# Computed values of electron affinity, energy above the bulk and minimum direct gap for sheets that contain oxygen

The following table contains the electron affinity, energy above the bulk and minimum direct gap of 9 sheets that contain oxygen. All values are calculated, using PBE+D3(BJ) in VASP.

```
crystal       form  electron affinity (eV)  energy above the bulk (J/m²)  minimum direct gap (eV)
Ti2CO2    3 layers                   5.762                         0.575                      0.9
PtO2      4 layers                   5.540                         0.479                      1.9
AgNO2     2 layers                   5.370                         0.335                      1.7
InClO     2 layers                   5.144                         0.205                      2.7
Tl2O      2 layers                   3.720                         0.400                      1.0
CdH2O2    3 layers                   2.458                         0.547                      1.9
As2O3     3 layers                   2.403                         0.220                      3.6
CaCdH4O4  2 layers                   1.795                         0.500                      2.8
CaH2O2    2 layers                   1.103                         0.508                      3.7
```

On the whole, the minimum direct gap is smaller where the electron affinity is larger, though the tendency is not strict. PtO2 and Tl2O run against this tendency. PtO2 has the larger electron affinity of the two (5.540 eV against 3.720 eV), yet its minimum direct gap is larger (1.9 eV against 1.0 eV). Ti2CO2 shows the largest electron affinity, 5.762 eV, whereas CaH2O2 shows the smallest, 1.103 eV. The 3 crystals that contain hydrogen have a mean electron affinity of 1.785 eV, the remaining ones a mean of 4.657 eV.